In this section we look at 10 crystals that contain lanthanum, whose density, volume per atom and formation energy were calculated with SevenNet-l3i5 in SevenNet and are given in the table below. Unlike the other columns, the mean atomic mass is not calculated but simply read off from the formula.

| crystal | structure | mean atomic mass (u) | density (g/cm³) | volume per atom (Å³) | formation energy (eV/atom) |
|---|---|---|---|---|---|
| La4BiSb | Cmmm | 147.7 | 7.264 | 33.8 | -0.840 |
| LaOs3Si2 | P6/mmm | 127.6 | 12.265 | 17.3 | -0.451 |
| La2CCl | R-3m | 81.3 | 5.702 | 23.7 | -1.097 |
| LaAlAu2O4 | C2/m | 78.0 | 8.494 | 15.2 | -1.878 |
| LaCo2P2 | I4/mmm | 63.7 | 6.612 | 16.0 | -1.037 |
| La2TiZnO6 | R-3 | 48.7 | 6.407 | 12.6 | -2.971 |
| LaLuAl2O6 | R32 | 46.4 | 7.232 | 10.6 | -3.287 |
| LaScO3 | Pnma | 46.4 | 5.672 | 13.6 | -3.537 |
| LaAl2BO6 | R32 | 30.0 | 4.963 | 10.0 | -2.593 |
| LaGa3B4O12 | R32 | 29.2 | 4.727 | 10.2 | -2.366 |

Of the crystals in the table, LaOs3Si2 has the highest formation energy, -0.451 eV/atom, and LaScO3 the lowest, -3.537 eV/atom. The table suggests that the formation energy generally follows the mean atomic mass: crystals whose mean atomic mass is higher mostly have a formation energy that is higher too. The tendency does not hold for LaLuAl2O6 and LaGa3B4O12. With a higher mean atomic mass (46.4 u against 29.2 u), LaLuAl2O6 still has a lower formation energy (-3.287 eV/atom against -2.366 eV/atom).